## Computed values of effective electron mass and minimum direct gap for crystals that contain magnesium

The following values of effective electron mass and minimum direct gap were obtained from vdW-DF calculations in SIESTA for 6 crystals that contain magnesium. The structures entering these calculations were taken from an earlier relaxation with PBE+D3(BJ). The mean atomic mass is given by the formula of each crystal and does not come from the calculations.

<table>
<tr><th>crystal</th><th>electron mass (mₑ)</th><th>minimum direct gap (eV)</th><th>mean atomic mass (u)</th></tr>
<tr><td>MgZrO3 (P4mm)</td><td>0.458</td><td>2.99</td><td>32.7</td></tr>
<tr><td>MgGeO3 (P4mm)</td><td>0.242</td><td>2.43</td><td>29.0</td></tr>
<tr><td>MgSn3O4 (Amm2)</td><td>0.320</td><td>2.11</td><td>55.6</td></tr>
<tr><td>CaMg2HgO4 (R3m)</td><td>0.387</td><td>1.63</td><td>44.2</td></tr>
<tr><td>MgSnO3 (P4mm)</td><td>0.217</td><td>1.47</td><td>38.2</td></tr>
<tr><td>MgSn5O6 (Cm)</td><td>0.334</td><td>1.42</td><td>59.5</td></tr>
</table>

Crystals with a larger minimum direct gap tend to have a lower mean atomic mass. One exception concerns MgSn3O4 and MgSnO3. The minimum direct gap is larger for MgSn3O4 (2.11 eV) than for MgSnO3 (1.47 eV), while the mean atomic mass of MgSn3O4, at 55.6 u, is higher than that of MgSnO3, at 38.2 u. Averaged over the 3 crystals that contain tin, the minimum direct gap is 1.67 eV. For the remaining crystals the mean is 2.35 eV. Of all crystals listed, MgZrO3 has the largest minimum direct gap (2.99 eV), while MgSn5O6 has the smallest (1.42 eV).